# Crystals that contain oxygen compared by maximum zone-centre phonon frequency without LO shift, band gap and minimum optical phonon frequency

Below are maximum zone-centre phonon frequency without LO shift, band gap and minimum optical phonon frequency of 6 crystals that contain oxygen. None of the values is measured. They were computed in SIESTA 5.4.2 with LDA. Mean atomic mass comes from the chemical formula, not from the calculations.

```
crystal	structure	max. phonon at Γ, no LO shift (cm⁻¹)	mean atomic mass (u)	band gap (eV)	min. optical phonon at Γ (cm⁻¹)
ZnSnO3	R3m	588.0	46.4	0.0	121
ZnO	P4_2/mmc	662.6	40.7	0.0	113
CoPdO2	R-3m	708.2	49.3	0.0	161
Mg4SiSnO8	F-43m	796.1	26.6	3.2	162
LiTaO3	R3c	925.0	47.2	3.7	146
W2MoO9	Cmmm	1001.9	50.6	0.2	-337
```

Sorting by band gap roughly sorts by maximum zone-centre phonon frequency without LO shift too. The crystals with a larger band gap mostly show a higher maximum zone-centre phonon frequency without LO shift. Mg4SiSnO8 and W2MoO9 form an exception. Mg4SiSnO8 has a larger band gap (3.2 eV against 0.2 eV). Its maximum zone-centre phonon frequency without LO shift is lower all the same (796.1 cm⁻¹ against 1001.9 cm⁻¹). Negative entries in the table mark imaginary phonon frequencies. Such a frequency shows that the structure is not stable in this form.